What follows is a table of 10 sheets that contain sulfur. The band gap and effective electron mass in it were calculated at the LDA level with CP2K. The crystal structures were relaxed beforehand with PBE+D3(BJ), not with the method used for these values.

```
crystal               form  band gap (eV)  electron mass (mₑ)
InS               5 layers          1.183                0.29
In6TeSe4S         2 layers          0.889                0.15
In2SeS            4 layers          0.524                0.15
Mo2SeS3       single layer          1.725                0.53
Mo3Se2S4      single layer          1.739                0.53
Ga3Se2S           2 layers          1.377                0.15
InBi2SbTe4S2      2 layers          0.469                0.13
Ga2In4Se5S        2 layers          0.941                0.15
In3TeSeS      single layer          1.383                0.18
MoS2              3 layers          0.959                0.73
```

As a rough rule, crystals with a larger effective electron mass here also tend to have a larger band gap, though not in every case. Compare MoS2 with In3TeSeS. Although MoS2 has the larger effective electron mass, 0.73 mₑ against 0.18 mₑ, its band gap of 0.959 eV is smaller than that of In3TeSeS, 1.383 eV.

The effective electron mass ranges from 0.13 mₑ for InBi2SbTe4S2 up to 0.73 mₑ for MoS2. Averaged over the 3 crystals that contain molybdenum, the effective electron mass comes to 0.60 mₑ, compared with 0.17 mₑ for the remaining ones.